### Calculated volume per atom, transverse speed of sound and elastic constant C12 for crystals that contain thorium

The table below lists the volume per atom, transverse speed of sound and elastic constant C12 of 15 crystals that contain thorium. All values were calculated with PBEsol in the unnamed code.

| crystal | volume per atom (Å³) | transverse speed of sound (km/s) | C12 (GPa) |
|---|---|---|---|
| ThSiO4 (I4_1/amd) | 13.347 | 2.98 | 51 |
| ThGeTe (I4/mmm) | 26.250 | 2.30 | 55 |
| ThSn3 (Cu3Au type) | 25.745 | 1.97 | 63 |
| ThP (CsCl type) | 21.575 | 2.27 | 64 |
| ThB2C (R-3m) | 12.090 | 3.77 | 67 |
| ThAs (CsCl type) | 23.385 | 2.07 | 67 |
| Th3Al2 (P4/mbm) | 26.375 | 1.99 | 67 |
| Th2AlH4 (I4/mcm) | 13.139 | 2.71 | 68 |
| ThGeSe (I4/mmm) | 23.332 | 2.45 | 69 |
| ThBiTe (P4/nmm) | 30.147 | 1.71 | 80 |
| ThHg2 (P6_3/mmc) | 24.903 | 1.65 | 91 |
| ThAl4C4 (I4/m) | 12.376 | 4.26 | 96 |
| ThRu3Si2 (P6/mmm) | 16.088 | 3.07 | 106 |
| ThLaIr6B4 (P6/mmm) | 13.681 | 2.73 | 132 |
| ThPt2 (cubic Laves) | 19.277 | 2.07 | 153 |

In most cases, a crystal with a higher transverse speed of sound has a smaller volume per atom. Th3Al2 departs from this tendency: its transverse speed of sound is higher than that of ThHg2 (1.99 km/s against 1.65 km/s), yet its volume per atom is larger (26.375 Å³ against 24.903 Å³). A further exception is ThRu3Si2. Its transverse speed of sound is higher than that of Th2AlH4 (3.07 km/s compared with 2.71 km/s), yet its volume per atom (16.088 Å³) is larger than that of Th2AlH4 (13.139 Å³).